## Elastic constant C13, volume per atom and elastic constant C44 across crystals that contain carbon

The table below lists the calculated elastic constant C13, volume per atom and elastic constant C44 of 15 crystals that contain carbon. All values were obtained with SevenNet-0 in SevenNet 0.13.0.

```
crystal           C13 (GPa)  volume per atom (Å³)  C44 (GPa)
RbAuC2N2 (R-3)            8                 27.59        2.7
Zr4Hf2P5C (P3m1)        113                 17.39       99.8
Hf2PC (P-3m1)           129                 15.27       80.8
Nb2GeC (R-3m)           155                 14.68       62.7
Sc3C2Cl (P-3m1)          56                 14.63       51.3
Nb2C (CdI2 type)        160                 14.32       39.3
Ta6CN2 (P312)           232                 13.73       81.6
Zr2CO (P6_3/mmc)        129                 12.82       47.8
Nb6AsC5 (P-31m)         154                 12.65       25.4
Hf6C5N (P-3m1)          174                 12.42      160.4
Hf2CN (P4/mmm)          138                 12.10      107.0
HfCrC2 (R-3m)           144                 10.44      145.8
NbCrC2 (R-3m)           189                 10.03      116.5
HfV3CN3 (P4mm)          167                  9.81        6.1
NbCr2C3 (P-3m1)         247                  9.44      103.1
```

Where the elastic constant C13 is higher, the volume per atom is generally smaller. One departure from the rule concerns Ta6CN2 and HfCrC2. Although Ta6CN2 has the higher elastic constant C13 (232 GPa, compared with 144 GPa), its volume per atom of 13.73 Å³ is larger than the 10.44 Å³ of HfCrC2.